**Minimum direct gaps for a set of crystals of four elements**

We calculate the minimum direct gaps of 18 crystals of four elements with r2SCAN, using the unnamed code, and collect the values in the table below. We use crystal structures that were relaxed beforehand with PBE. The formula fixes the mean atomic mass, so this column does not depend on the calculations.

```
crystal      structure  minimum direct gap (eV)  mean atomic mass (u)
BaCaCd4Sb4        P2/m                    0.330                   111
SrHf2PbO6         P4mm                    3.864                    75
Cs4NbBiCl12       R-3m                    0.768                    70
SrSn2PbO6         P4mm                    2.421                    63
La4ZnPdO8         C2/m                    1.572                    61
Ba2SrSn3O9      P4/mmm                    1.945                    57
Ba3Zr2SnO9        Cmmm                    4.328                    57
Ba2TiSnO6       P4/mmm                    2.415                    54
Ba2SrZr3O9        Pmm2                    4.022                    52
YSc2In3N6           Cm                    1.921                    51
Zn4CdSnO6           Cm                    1.422                    49
Mg2ZnHgO4         Amm2                    1.018                    47
Zr2HfGeO8         Amm2                    2.992                    47
Zr2HfGeO8         Pmm2                    1.408                    47
MgZn3Cd2O6          C2                    0.953                    45
MgZnCdO3          P3m1                    1.568                    42
LaYAl2O6        P4/mmm                    4.047                    38
SrCaTi2O6        I-42m                    2.543                    32
```

Comparing the minimum direct gap with the mean atomic mass, we see no consistent pattern in this table. These results say nothing about whether each crystal can actually be synthesised. Some exist only as computed structures.